Calculations with HSE06+D3, performed in VASP, provide the band gap, density and volume per atom of the 7 crystals of two elements gathered in the following table.

```
crystal  structure  band gap (eV)  density (g/cm³)  volume per atom (Å³)
Ga2Se5        C2/m           1.97            4.889                25.924
Te2C      P4_2/mnm           1.66            3.666                40.347
ZnSe        P6_222           1.72            5.839                20.526
GaSe         P-6m2           1.91            4.932                25.030
PbO           Pbcm           3.06            9.229                20.079
HgSe        P3_221           1.59            8.538                27.186
SiF4          C2/c          10.26            2.288                15.087
```

Crystals with a larger band gap tend to have a smaller volume per atom. An example of an exception is provided by Ga2Se5 and ZnSe. The band gap is larger for Ga2Se5 (1.97 eV) than for ZnSe (1.72 eV), but the volume per atom is larger for Ga2Se5, at 25.924 Å³ against 20.526 Å³. The largest volume per atom in the table belongs to Te2C (40.347 Å³), and the smallest to SiF4 (15.087 Å³).